Crystals of space group Cmcm and their computed density, mean nearest-neighbour distance, density of states near the Fermi level and Fermi velocity

This table covers 6 crystals of space group Cmcm. The columns give density, mean nearest-neighbour distance, density of states near the Fermi level and Fermi velocity, calculated with r2SCAN+rVV10 using VASP.

```
crystal,density (g/cm³),mean nearest-neighbour distance (Å),DOS within 0.2 eV of the Fermi level (states/eV per atom),mean Fermi velocity (×10⁵ m/s)
ReB,16.2,2.0309,0.45,6.181
GeTe,5.4,2.5590,0.19,5.633
CrB,6.4,1.9576,0.61,3.579
VB,5.7,2.0057,0.28,4.133
MoB,8.6,2.0803,0.42,6.136
WB,15.7,2.0890,0.37,7.067
```

Of all entries, GeTe has the largest mean nearest-neighbour distance (2.5590 Å). CrB has the smallest (1.9576 Å). As a tendency, a higher density of states near the Fermi level goes with a smaller mean nearest-neighbour distance. One exception involves MoB and VB. Of the two, MoB has the higher density of states near the Fermi level, 0.42 states/eV per atom to 0.28 states/eV per atom. Its mean nearest-neighbour distance, at 2.0803 Å, is larger than the 2.0057 Å of VB. In the series CrB 1.9576 Å, MoB 2.0803 Å, WB 2.0890 Å, one element moves down a group. The mean nearest-neighbour distance rises at each step.